**Computed outward shift of the neighbours and maximum shift of a host atom in silicon vacancies**

Here we consider 8 silicon vacancies and report their outward shift of the neighbours and maximum shift of a host atom, which were calculated at the Tersoff level with LAMMPS.

| crystal | crystal structure | defect | mean outward shift of neighbours (Å) | max. shift of a host atom (Å) |
|---|---|---|---|---|
| SiGe7 | P3m1 | Si vacancy, cell of 31 atoms | 0.135 | 0.14 |
| Si2Ge | Cm | Si vacancy (site 3 of 8), cell of 35 atoms | 0.211 | 0.25 |
| SiC | P3m1 | Si vacancy (site 1 of 3), cell of 23 atoms | 0.318 | 0.40 |
| Si4Ge | Imma | Si vacancy (site 2 of 4), cell of 29 atoms | 0.176 | 0.23 |
| SiGe4 | Imma | Si vacancy, cell of 29 atoms | 0.188 | 0.23 |
| Si15Ge | P3m1 | Si vacancy (site 12 of 15), cell of 47 atoms | 0.140 | 0.25 |
| Si3Ge5 | P3m1 | Si vacancy (site 3 of 3), cell of 31 atoms | 0.133 | 0.15 |
| SiGe5 | Imm2 | Si vacancy, cell of 29 atoms | 0.131 | 0.15 |

A larger outward shift of the neighbours generally goes along with a larger maximum shift of a host atom in this set. Among the departures from this tendency is the Si vacancy in SiGe4. Its outward shift of the neighbours of 0.188 Å exceeds the 0.140 Å of the Si vacancy in Si15Ge, whereas its maximum shift of a host atom (0.23 Å) is smaller than the 0.25 Å found for the Si vacancy in Si15Ge. Of all entries, the Si vacancy in SiC shows the largest outward shift of the neighbours and the Si vacancy in SiGe5 the smallest.